Calculated density of states near the Fermi level and work function of films that contain gallium

For 11 films that contain gallium, this entry gives density of states near the Fermi level and work function as obtained from PBE calculations in CP2K 2026.2.

| crystal | crystal structure | film | DOS within 0.2 eV of the Fermi level (states/eV per atom) | work function (eV) |
|---|---|---|---|---|
| Ga2B5N7(110) | – | 9 Å, Ga at the surface | 0.20 | 3.075 |
| LiGaAgPTe(110) | – | 10 Å, Ag at the surface | 0.29 | 4.729 |
| GaSe(10-10) | NiAs type | 9.9 Å | 0.31 | 4.965 |
| Li6Ga2InCd(11-20) | – | 9 Å, Cd at the surface | 0.37 | 3.701 |
| GaSn(10-10) | NiAs type | 15.3 Å | 0.39 | 4.094 |
| Ta6Zn2Ga7(100) | – | 10 Å, Zn at the surface | 0.50 | 4.100 |
| ScTaGa2Si2(100) | C2 | 8.9 Å | 0.58 | 4.346 |
| LiGaNi2P2(100) | – | 8 Å, Ga at the surface | 0.61 | 4.813 |
| BaZn2Ga2(100) | P4/nmm | 9.0 Å | 0.67 | 3.388 |
| Li2Y3Ga4(11-20) | – | 13 Å, Li at the surface | 0.80 | 3.652 |
| Nb3Ga2(100) | P4/mbm | 6.9 Å | 0.91 | 4.243 |

The work function ranges from 3.075 eV for Ga2B5N7(110) to 4.965 eV for GaSe(10-10). The work function gives little guide to the density of states near the Fermi level here. Li6Ga2InCd(11-20) and Li2Y3Ga4(11-20) have nearly the same work function, 3.701 eV and 3.652 eV, but clearly different densities of states near the Fermi level, 0.37 states/eV per atom and 0.80 states/eV per atom.